Listed below are maximum gap near the Fermi level, distance to the site's neighbours and substitution energy of 12 molybdenum-doped crystals. Every value was calculated with PBE using VASP.

```
crystal	crystal structure	defect	max. gap near the Fermi level (eV)	mean distance to neighbours (Å)	substitution energy (eV)
LiBiF6	R-3	Mo-doped, cell of 32 atoms	2.4	1.864	-4.2
Ba3SrNb2O9	P-3m1	Mo-doped, cell of 30 atoms	2.1	1.890	3.0
KNbF6	P4_2/mcm	Mo-doped, cell of 32 atoms	3.8	1.907	4.0
Sb2AsPO10	C2	Mo-doped, cell of 28 atoms	2.0	1.972	-1.9
TaNbO5	Pm	Mo-doped, cell of 28 atoms	1.4	1.973	3.1
NbAlO4	Cmmm	Mo-doped, +2% biaxial strain in the (001) plane, cell of 24 atoms	0.4	1.987	2.7
MgTa2O6	P4_2/mnm	Mo-doped, cell of 36 atoms	1.6	1.991	3.9
GaInO3	R32	Mo-doped, cell of 40 atoms	1.6	2.123	0.7
ScAl2InO6	R3	Mo-doped, cell of 40 atoms	2.6	2.128	6.0
Sc2AlInO6	R3	Mo-doped, cell of 40 atoms	2.3	2.139	0.4
VCu3S4	P-43m	Mo-doped, cell of 32 atoms	0.9	2.280	2.0
NbTl3Se4	I-43m	Mo-doped, cell of 32 atoms	1.6	2.375	1.9
```

With 6.0 eV, Mo-doped ScAl2InO6 has the highest substitution energy in the table, while Mo-doped LiBiF6 has the lowest, −4.2 eV. No clear link between the maximum gap near the Fermi level and the substitution energy can be seen here. Defect energies are given for neutral defects, with atoms exchanged with the pure elements.